We run UPET with PET-OMAD-S on 11 crystals of space group P6_3/mmc and report their calculated entropy at 298 K, Grüneisen parameter and maximum zone-centre phonon frequency without LO shift in the table.

| crystal | entropy at 298 K (J/(K·mol of atoms)) | Grüneisen parameter at 300 K | max. phonon at Γ, no LO shift (cm⁻¹) |
|---|---|---|---|
| RbAuTe | 52.8 | 1.208 | 128 |
| Cu | 32.0 | 2.059 | 256 |
| ScOs2 | 34.9 | 1.931 | 259 |
| Ti2Sn | 31.5 | 2.067 | 289 |
| NaNbSe2 | 31.7 | 1.293 | 304 |
| SrLiP | 29.8 | 1.030 | 411 |
| ScN | 15.2 | 1.272 | 508 |
| InAgO2 | 27.3 | 1.050 | 640 |
| GaInO3 | 19.5 | 1.184 | 643 |
| GaAgO2 | 22.9 | 1.316 | 679 |
| OsB2 | 15.1 | 1.311 | 699 |

Where the entropy at 298 K is higher, the maximum zone-centre phonon frequency without LO shift is usually lower. An exception is GaAgO2, whose entropy at 298 K of 22.9 J/(K·mol of atoms) is higher than that of ScN (15.2 J/(K·mol of atoms)), while its maximum zone-centre phonon frequency without LO shift, 679 cm⁻¹, is higher than that of ScN, 508 cm⁻¹. The maximum zone-centre phonon frequency without LO shift reaches its maximum for OsB2 (699 cm⁻¹) and its minimum for RbAuTe (128 cm⁻¹).